Maximum atomic spin moment and lattice parameter a of crystals of space group C2 that contain selenium

Below are maximum atomic spin moment and lattice parameter a of 10 crystals of space group C2 that contain selenium. None of the values is measured. They were computed in VASP with rev-vdW-DF2. The mean atomic mass column needs no calculation. The formula alone fixes it.

| crystal | max. spin moment of an atom (μB) | a (Å) | mean atomic mass (u) |
|---|---|---|---|
| NiSiP2Se6 | 0.84 | 6.260 | 62.26 |
| NiSnP2Se6 | 1.01 | 6.487 | 71.32 |
| NiGeP2Se6 | 1.08 | 6.348 | 66.71 |
| LiVP2Se6 | 1.81 | 6.285 | 59.37 |
| VAgP2Se6 | 1.89 | 6.354 | 69.46 |
| VCuP2Se6 | 1.93 | 6.266 | 65.03 |
| AgMoP2Se6 | 2.14 | 6.396 | 73.96 |
| CrNiAs2Se6 | 2.38 | 6.467 | 73.44 |
| CrAgP2Se6 | 2.85 | 6.331 | 69.56 |
| MnGeP2Se6 | 4.16 | 6.471 | 66.33 |

The lattice parameter a spans from 6.260 Å for NiSiP2Se6 to 6.487 Å for NiSnP2Se6. The trend is positive. A larger lattice parameter a usually comes with a higher mean atomic mass.

MnGeP2Se6 goes against this trend. Its lattice parameter a is larger than that of CrAgP2Se6, 6.471 Å against 6.331 Å. Yet its mean atomic mass is lower, 66.33 u against 69.56 u. Another departure involves NiSnP2Se6 and AgMoP2Se6. With 6.487 Å, NiSnP2Se6 exceeds the 6.396 Å of AgMoP2Se6 in lattice parameter a. The mean atomic mass of NiSnP2Se6 still does not follow. At 71.32 u, it is lower than the 73.96 u of AgMoP2Se6. Along NiSiP2Se6 6.260 Å, NiGeP2Se6 6.348 Å, NiSnP2Se6 6.487 Å, one element moves down a group. The lattice parameter a goes up without a break.